### Calculated density of states near the Fermi level, net spin moment per atom and Fermi velocity of crystals that contain platinum

Below we give the density of states near the Fermi level, net spin moment per atom and Fermi velocity for 10 crystals that contain platinum, as calculated with PBEsol in FLEUR. Before computing these values, we optimize the structures with PBE.

| crystal | DOS within 0.2 eV of the Fermi level (states/eV per atom) | net moment per atom (μB) | mean Fermi velocity (×10⁵ m/s) |
|---|---|---|---|
| CoPt (R-3m) | 1.097 | 1.1 | 3.8 |
| Co2PtRh (R-3m) | 1.248 | 1.2 | 3.3 |
| CoNi2Pt (R3m) | 1.302 | 0.8 | 2.9 |
| MnFeNiPt (Pmmm) | 1.095 | 1.8 | 2.9 |
| AlCoPt (P3m1) | 0.943 | 0.3 | 2.8 |
| CoNi2Pt (P4mm) | 1.324 | 0.9 | 2.7 |
| MnCoPtRu (P4mm) | 1.124 | 1.2 | 2.6 |
| AlCoCuPt (P4mm) | 0.837 | 0.3 | 2.6 |
| NiPt (WC type) | 1.808 | 0.5 | 2.4 |
| MnCoPdPt (P4mm) | 1.378 | 1.4 | 2.3 |

CoPt and MnFeNiPt have nearly the same density of states near the Fermi level (1.097 states/eV per atom and 1.095 states/eV per atom) but clearly different net spin moment per atom (1.1 μB and 1.8 μB). No systematic connection between density of states near the Fermi level and net spin moment per atom appears in these data.